Computed formation energy, lattice parameter a and density for crystals of space group Im-3m that contain gold

For 8 crystals of space group Im-3m that contain gold, I calculated the formation energy, lattice parameter a and density with PET-OMat-S as implemented in UPET. The results are collected in the following table.

| crystal | formation energy (eV/atom) | a (Å) | density (g/cm³) |
|---|---|---|---|
| NiAu4 | 0.2544 | 5.794 | 14.455 |
| Y3ScAu4 | −0.8496 | 7.115 | 10.136 |
| Au7Mo | 0.2506 | 6.599 | 17.040 |
| Au7W | 0.3630 | 6.581 | 18.210 |
| Au3W5 | 0.6115 | 6.433 | 18.838 |
| NbAu7 | 0.1340 | 6.619 | 16.858 |
| Au5W3 | 0.6936 | 6.499 | 18.584 |
| FeAu7 | 0.1081 | 6.543 | 17.006 |

In general, the lattice parameter a is smaller where the formation energy is higher, though not in every case. The tendency does not hold for Au7Mo and FeAu7. The formation energy of Au7Mo is higher (0.2506 eV/atom, against 0.1081 eV/atom for FeAu7). Its lattice parameter a is larger (6.599 Å, against 6.543 Å).